**Crystals of space group P3m1 that contain nitrogen and their calculated lattice parameter a, maximum zone-centre phonon frequency without LO shift and minimum optical phonon frequency**

This entry collects the lattice parameter a, maximum zone-centre phonon frequency without LO shift and minimum optical phonon frequency of 9 crystals of space group P3m1 that contain nitrogen. The values are results of PBE+D3 calculations performed with CP2K.

| crystal | a (Å) | max. phonon at Γ, no LO shift (cm⁻¹) | min. optical phonon at Γ (cm⁻¹) |
|---|---|---|---|
| AlIn3As3N | 4.0754 | 667.1 | 31 |
| Ga2InSbN2 | 3.2144 | 616.1 | 33 |
| AlIn2AsN2 | 3.2246 | 740.4 | 34 |
| GaInAsN | 3.7922 | 535.7 | 54 |
| ZnSnN2 | 3.4228 | 579.8 | 84 |
| ZnGeN2 | 3.2070 | 727.9 | 116 |
| InBPN | 3.3608 | 918.0 | 131 |
| ZnSiN2 | 3.0528 | 1001.9 | 156 |
| GaAlN2 | 3.1593 | 700.8 | 199 |

The values of lattice parameter a lie between 3.0528 Å, found for ZnSiN2, and 4.0754 Å, found for AlIn3As3N. A tendency is apparent: the lattice parameter a is mostly smaller in those crystals where the minimum optical phonon frequency is higher. The tendency does not hold for ZnSnN2 and Ga2InSbN2. With a minimum optical phonon frequency of 84 cm⁻¹, ZnSnN2 lies above Ga2InSbN2 at 33 cm⁻¹, yet the lattice parameter a of ZnSnN2 is larger, with 3.4228 Å against 3.2144 Å. The present calculations say nothing about whether each of these crystals can be made, and a number of them remain hypothetical.